In the table, 10 crystals that contain tellurium are given with their density, volume per atom, formation energy and minimum direct gap, which were obtained from PBE calculations in VASP.

| crystal | density (g/cm³) | volume per atom (Å³) | formation energy (eV/atom) | minimum direct gap (eV) |
|---|---|---|---|---|
| Ge5Te3SeS (I4mm) | 5.5 | 25.728 | -0.10 | 0.39 |
| Ge3PbTe4 (Cmmm) | 6.6 | 29.221 | -0.13 | 0.32 |
| GaInTe3 (Cc) | 5.3 | 35.323 | -0.30 | 0.88 |
| HgSnPb4Te6 (P-3m1) | 7.8 | 33.891 | -0.31 | 0.58 |
| Zn7CdTe8 (R3m) | 5.4 | 30.323 | -0.45 | 0.80 |
| Al2Ag2TeSe3 (C2) | 4.9 | 26.740 | -0.55 | 1.04 |
| RbK3Te4Se (R3m) | 3.3 | 43.854 | -0.60 | 0.98 |
| YAgTe2 (P-42_1m) | 6.3 | 29.957 | -0.93 | 0.92 |
| Mg6TeSe2S3 (P4/mmm) | 3.6 | 20.444 | -1.19 | 1.81 |
| KScTeS (R3m) | 3.6 | 27.812 | -1.47 | 1.31 |

In general, the formation energy is lower where the minimum direct gap is larger. This does not hold for every pair. Al2Ag2TeSe3 has a larger minimum direct gap than YAgTe2 (1.04 eV against 0.92 eV), but a higher formation energy (-0.55 eV/atom against -0.93 eV/atom).